# Fermi velocity and net spin moment per atom for crystals that contain arsenic

Given below: Fermi velocity and net spin moment per atom of 6 crystals that contain arsenic. All values were calculated with PBE, using CP2K. All structures were first relaxed with PBEsol.

| crystal | structure | mean Fermi velocity (×10⁵ m/s) | net moment per atom (μB) |
|---|---|---|---|
| CrAs | NiAs type | 4.470 | 1.25 |
| MnCrAsP | P3m1 | 3.177 | 1.10 |
| MnPd2As | Heusler | 5.615 | 1.07 |
| Fe2AsBr | P-6m2 | 2.192 | 1.03 |
| VCrAs2 | P-3m1 | 2.905 | 0.87 |
| CaTiAsBr | Pmm2 | 2.862 | 0.48 |

The net spin moment per atom tends to be larger where the Fermi velocity is higher. This does not hold for MnPd2As and CrAs. The Fermi velocity of MnPd2As, 5.615 ×10⁵ m/s, exceeds the 4.470 ×10⁵ m/s of CrAs, but the net spin moment per atom of MnPd2As is smaller: 1.07 μB against 1.25 μB.

Net spin moment per atom: maximum 1.25 μB (CrAs), minimum 0.48 μB (CaTiAsBr). Similar Fermi velocity, different net spin moment per atom: VCrAs2 has 2.905 ×10⁵ m/s and 0.87 μB, CaTiAsBr has 2.862 ×10⁵ m/s and 0.48 μB.